In this section we turn to 6 crystals of space group P4_2/mcm, whose band gaps were calculated with PBE using VASP 6.6.1 and are set out in the table below. The column of mean atomic masses is derived from the formulae and does not depend on the calculations.

| crystal | mean atomic mass (u) | band gap (eV) |
|---|---|---|
| Ga2TeSe | 86.5 | 0.0 |
| GaInTeSe | 97.8 | 0.0 |
| BaSn2PbO6 | 67.8 | 1.2 |
| LaAl2BiO6 | 49.8 | 2.8 |
| KSbF6 | 34.4 | 4.9 |
| KNbF6 | 30.7 | 5.4 |

The band gap and the mean atomic mass tend to run in opposite directions: where the band gap is larger, the mean atomic mass is mostly lower.